# Computed maximum atomic spin moments of crystals that contain vanadium

For 15 crystals that contain vanadium, the maximum atomic spin moments given here come from PW91 calculations run in FLEUR. Structures used here come from an earlier relaxation with PBEsol. Unlike the other columns, the mean atomic mass follows directly from the formula.

| crystal | structure | mean atomic mass (u) | max. spin moment of an atom (μB) |
|---|---|---|---|
| VPb3 | Pm-3n | 168.14 | 2.8 |
| VPt3 | I4/mmm | 159.05 | 0.6 |
| VTe2 | CdI2 type | 102.05 | 0.7 |
| VSn2 | P6_422 | 96.12 | 0.5 |
| V3Te4 | C2/m | 94.75 | 1.6 |
| V3Mn3SnPb | P-6m2 | 80.44 | 1.3 |
| ZrVSe4 | P4/mmm | 76.34 | 1.9 |
| ZrVGe2 | P4/mmm | 71.86 | 0.7 |
| V3Mn3Sn2 | P-6m2 | 69.38 | 1.5 |
| VGe3 | Pm-3n | 67.21 | 1.5 |
| V3Se4 | C2/m | 66.96 | 1.6 |
| ScZrVMn | Pmmm | 60.52 | 1.9 |
| VCo6Si3Ge3 | P6mm | 54.36 | 0.6 |
| VO2 | P4_2/mnm | 27.65 | 0.9 |
| VO2 | rutile | 27.65 | 0.9 |

The maximum atomic spin moment ranges from 0.5 μB for VSn2 to 2.8 μB for VPb3. Knowing the mean atomic mass of a crystal here says little about its maximum atomic spin moment. With mean atomic masses of 96.12 u and 94.75 u, VSn2 and V3Te4 are almost alike in mean atomic mass, yet their maximum atomic spin moments differ clearly: 0.5 μB against 1.6 μB.